## Calculated minimum direct gap, effective electron mass and volume per atom of crystals of three elements

The following table summarizes the minimum direct gap, effective electron mass and volume per atom of 9 crystals of three elements, as calculated with SIESTA at the WC level.

<table>
<tr><th>crystal</th><th>structure</th><th>minimum direct gap (eV)</th><th>electron mass (mₑ)</th><th>volume per atom (Å³)</th></tr>
<tr><td>Sc2HfO5</td><td>Cmc2_1</td><td>4.67</td><td>1.7</td><td>13.284</td></tr>
<tr><td>KSbF6</td><td>P4_2/mcm</td><td>4.45</td><td>1.1</td><td>17.607</td></tr>
<tr><td>Sr2SnO4</td><td>I4/mmm</td><td>2.82</td><td>0.4</td><td>15.042</td></tr>
<tr><td>LaTaO4</td><td>Cmmm</td><td>2.63</td><td>0.8</td><td>14.652</td></tr>
<tr><td>InTl2I3</td><td>Cmmm</td><td>1.32</td><td>0.3</td><td>35.449</td></tr>
<tr><td>ZrSi5C6</td><td>P3m1</td><td>0.90</td><td>0.7</td><td>11.395</td></tr>
<tr><td>Ca3SiS</td><td>P3m1</td><td>0.78</td><td>0.4</td><td>27.270</td></tr>
<tr><td>InTlS2</td><td>I4/mcm</td><td>0.70</td><td>0.4</td><td>25.095</td></tr>
<tr><td>Al5Sb2P3</td><td>R3m</td><td>0.59</td><td>0.3</td><td>24.068</td></tr>
</table>

The smallest volume per atom is obtained for ZrSi5C6, with 11.395 Å³, and the largest for InTl2I3, with 35.449 Å³. A tendency for the effective electron mass to be smaller in crystals whose volume per atom is larger can be seen in the table.

This tendency does not hold for KSbF6 and ZrSi5C6. Although KSbF6 has the larger volume per atom of the two (17.607 Å³ against 11.395 Å³), its effective electron mass, 1.1 mₑ, is larger than that of ZrSi5C6, 0.7 mₑ. The mean volume per atom amounts to 14.326 Å³ for the 3 crystals that contain oxygen and to 23.481 Å³ for the others.